# Crystals of four elements compared by volume per atom and formation energy

The table below lists the volume per atom and formation energy of 10 crystals of four elements, as calculated with PBE in the unnamed code. The column for mean atomic mass is included for comparison. It is fixed by the formula rather than obtained from the calculations.

\begin{tabular}{lrrr}
\hline
crystal & volume per atom (Å³) & mean atomic mass (u) & formation energy (eV/atom) \\
\hline
SrLi2Ta2Se7 (I4/mmm) & 23.8 & 84.7 & -0.8922 \\
Zn2Cd4TeS5 (P3m1) & 25.6 & 72.4 & -0.6343 \\
LiSbSeS (Pm) & 23.7 & 59.9 & -0.6295 \\
Al2Ga2AsN3 (R3m) & 13.5 & 38.8 & -0.5197 \\
AlGaAg2Se4 (Aem2) & 25.8 & 78.5 & -0.4892 \\
Zr3TiZnAl3 (Pm) & 18.4 & 58.5 & -0.3728 \\
Fe2CoNiB4 (Pm) & 7.9 & 34.1 & -0.3552 \\
NiPtRu2Si8 (R3m) & 15.0 & 56.7 & -0.3432 \\
Al3B3PN5 (Amm2) & 11.1 & 17.9 & -0.3208 \\
Mg6Zn2AlN (P4/mmm) & 21.7 & 31.8 & 0.1992 \\
\hline
\end{tabular}

As a rule, though not always, the crystals whose mean atomic mass is higher are those whose formation energy is lower. Compare AlGaAg2Se4 with LiSbSeS. The mean atomic mass of AlGaAg2Se4 is 78.5 u, that of LiSbSeS 59.9 u, and yet the formation energy of AlGaAg2Se4 (-0.4892 eV/atom) is higher than that of LiSbSeS (-0.6295 eV/atom). No crystal in the table exceeds Mg6Zn2AlN in formation energy, which reaches 0.1992 eV/atom there, and none falls below SrLi2Ta2Se7, at -0.8922 eV/atom. If we separate the 3 crystals that contain selenium from the rest, we find a mean formation energy of -0.6703 eV/atom for them and of -0.3353 eV/atom for the others. Not every crystal considered here is necessarily one that can be made. Calculations of this type do not decide the question, and some of the crystals exist only on paper.